Computed minimum direct gap and volume per atom of crystals that contain strontium

Below are the minimum direct gap and volume per atom of 8 crystals that contain strontium. All values come from PBE+D3(BJ) calculations run in CP2K.

```
crystal,structure,minimum direct gap (eV),volume per atom (Å³)
SrPbAsI,Pmm2,1.09,45.47
RbSrIBr2,P4/mmm,3.88,44.64
SrTe,rock salt,2.63,36.10
Sr2SCl2,Ibam,2.95,32.13
Sr2TeO,R-3m,1.08,25.64
SrCuBiSe3,Cmcm,1.31,24.64
BaSrCl2F2,Imma,5.65,21.80
SrZn2N2,P-3m1,0.55,13.47
```

- No consistent trend links the volume per atom to the minimum direct gap across these crystals.
- At 5.65 eV, the minimum direct gap of BaSrCl2F2 is the largest in the set. The minimum direct gap of SrZn2N2, 0.55 eV, is the smallest.
- SrPbAsI and RbSrIBr2 have nearly the same volume per atom (45.47 Å³ and 44.64 Å³) but clearly different minimum direct gap (1.09 eV and 3.88 eV).